# Lanthanum-doped crystals that contain oxygen: change in volume per atom, distance to the site's neighbours and maximum gap near the Fermi level

In VASP, with r2SCAN, the change in volume per atom, distance to the site's neighbours and maximum gap near the Fermi level were calculated for 12 lanthanum-doped crystals that contain oxygen, and the table reports the results.

\begin{tabular}{lrrrrr}
\hline
crystal & crystal structure & defect & change in volume (\%) & mean distance to neighbours (Å) & max. gap near the Fermi level (eV) \\
\hline
Sr2ZrTiO6 & I4/m & La-doped, cell of 30 atoms & 0.32 & 2.8146 & 3.426 \\
HfO2 & Pca2\_1 & La-doped, cell of 24 atoms & 5.65 & 2.4177 & 4.125 \\
ThSiO4 & I4\_1/amd & La-doped, cell of 48 atoms & 0.54 & 2.4805 & 5.606 \\
ZrHfO4 & Pc & La-doped, cell of 24 atoms & 6.03 & 2.4167 & 3.817 \\
Ba2ZrSnO6 & P4/mmm & La-doped, cell of 40 atoms & 3.81 & 2.2720 & 4.010 \\
Y2TaNbO8 & C2 & La-doped, cell of 24 atoms & 3.10 & 2.4609 & 4.157 \\
CaH2CClO3 & C2/m & La-doped, cell of 32 atoms & 2.47 & 2.5116 & 3.289 \\
BaZnSO & Cmcm & La-doped, cell of 32 atoms & -1.41 & 2.5440 & 2.566 \\
MgZn2O3 & P3m1 & La-doped, cell of 36 atoms & 4.60 & 2.3022 & 1.410 \\
Sc2Si2O7 & Fd-3m & La-doped, cell of 44 atoms & 3.28 & 2.2715 & 4.421 \\
YAlO3 & Imma & La-doped, cell of 40 atoms & 1.06 & 2.4327 & 4.842 \\
YCuO2 & R-3m & La-doped, cell of 28 atoms & 2.42 & 2.4165 & 2.944 \\
\hline
\end{tabular}

In general, a larger distance to the site's neighbours goes with a smaller change in volume per atom in this table. Compare La-doped ZrHfO4 and La-doped Sc2Si2O7. Although the distance to the site's neighbours of La-doped ZrHfO4 is larger (2.4167 Å against 2.2715 Å), its change in volume per atom (6.03 %) is larger than the 3.28 % of La-doped Sc2Si2O7. The largest change in volume per atom in the table belongs to La-doped ZrHfO4 (6.03 %), the smallest to La-doped BaZnSO (-1.41 %).